This table holds change in volume per atom and substitution energy of 9 scandium-doped crystals that contain oxygen. None of it is measured. I calculated everything with PBE in VASP.

```json
[
  {"crystal": "AlGaAg2O4", "crystal structure": "P-3m1", "defect": "Sc-doped, cell of 32 atoms", "change in volume (%)": 2.926, "substitution energy (eV)": -0.95},
  {"crystal": "IrWO4", "crystal structure": "Cmmm", "defect": "Sc-doped, cell of 24 atoms", "change in volume (%)": 0.712, "substitution energy (eV)": -4.34},
  {"crystal": "MgAlInO4", "crystal structure": "R3m", "defect": "Sc-doped, cell of 28 atoms", "change in volume (%)": 2.988, "substitution energy (eV)": -0.52},
  {"crystal": "MgTi2MnO6", "crystal structure": "R3", "defect": "Sc-doped, cell of 40 atoms", "change in volume (%)": 0.049, "substitution energy (eV)": -0.18},
  {"crystal": "Ba2SrTi3O9", "crystal structure": "Amm2", "defect": "Sc-doped, cell of 30 atoms", "change in volume (%)": 1.264, "substitution energy (eV)": 1.34},
  {"crystal": "YTaO4", "crystal structure": "C2/c", "defect": "Sc-doped, cell of 24 atoms", "change in volume (%)": -2.497, "substitution energy (eV)": 1.03},
  {"crystal": "La2O3", "crystal structure": "Ia-3", "defect": "Sc-doped, cell of 40 atoms", "change in volume (%)": -2.373, "substitution energy (eV)": 0.54},
  {"crystal": "BaSn2PbO6", "crystal structure": "I-42m", "defect": "Sc-doped, cell of 30 atoms", "change in volume (%)": -0.129, "substitution energy (eV)": -3.56},
  {"crystal": "LuAl2BiO6", "crystal structure": "R3", "defect": "Sc-doped, cell of 40 atoms", "change in volume (%)": -1.427, "substitution energy (eV)": -5.50}
]
```

The substitution energy ranges from -5.50 eV for Sc-doped LuAl2BiO6 to 1.34 eV for Sc-doped Ba2SrTi3O9. Sorting by substitution energy gives no clear order in the change in volume per atom.

Neutral defects only. Each energy is for atoms exchanged with the pure elements.